The following table gives the calculated in-plane Young's modulus and mean nearest-neighbour distance of 6 single layers. The calculations were carried out with SevenNet-0 in SevenNet 0.13.0.

| crystal | in-plane Young's modulus (N/m) | mean nearest-neighbour distance (Å) |
|---|---|---|
| BiSbTe2Se | 31 | 2.9805 |
| HfSe2 | 48 | 2.6894 |
| HfSeS | 54 | 2.5831 |
| SnC | 76 | 2.0957 |
| BiOF | 84 | 2.4422 |
| Al3BN4 | 119 | 1.6264 |

Of all entries, the mean nearest-neighbour distance of BiSbTe2Se is the largest, with 2.9805 Å. The mean nearest-neighbour distance of Al3BN4 is the smallest, with 1.6264 Å. Crystals with a larger mean nearest-neighbour distance tend to have a lower in-plane Young's modulus. The tendency does not hold for BiOF and SnC. Here BiOF has the larger mean nearest-neighbour distance (2.4422 Å, against 2.0957 Å for SnC), but its in-plane Young's modulus, 84 N/m, is higher than the 76 N/m found for SnC.